### Calculated formation energy and band gap of crystals of space group P4/mmm that contain oxygen

The table lists the formation energy and band gap of 9 crystals of space group P4/mmm that contain oxygen, as calculated with PBE in ABINIT.

```
crystal     formation energy (eV/atom)  band gap (eV)
Ba2SrHf3O9                      −3.318           3.66
RbYHf2O6                        −3.103           3.07
CsYHf2O6                        −3.052           2.98
LiYHf2O6                        −3.048           3.07
HfTiPb2O6                       −2.362           1.74
Sr2RuSnO6                       −1.908           0.00
NaCuO                           −0.873           0.33
KCuO                            −0.858           0.40
Ag6BrClO2                       −0.112           0.00
```

Values of formation energy extend from −3.318 eV/atom, calculated for Ba2SrHf3O9, up to −0.112 eV/atom, calculated for Ag6BrClO2. A higher formation energy is in general accompanied by a smaller band gap. One departure is seen for KCuO, whose formation energy of −0.858 eV/atom is higher than the −1.908 eV/atom of Sr2RuSnO6, while its band gap of 0.40 eV is larger than the 0.00 eV of Sr2RuSnO6. A mean formation energy of −2.977 eV/atom is found for the 5 crystals that contain hafnium. The others average −0.938 eV/atom.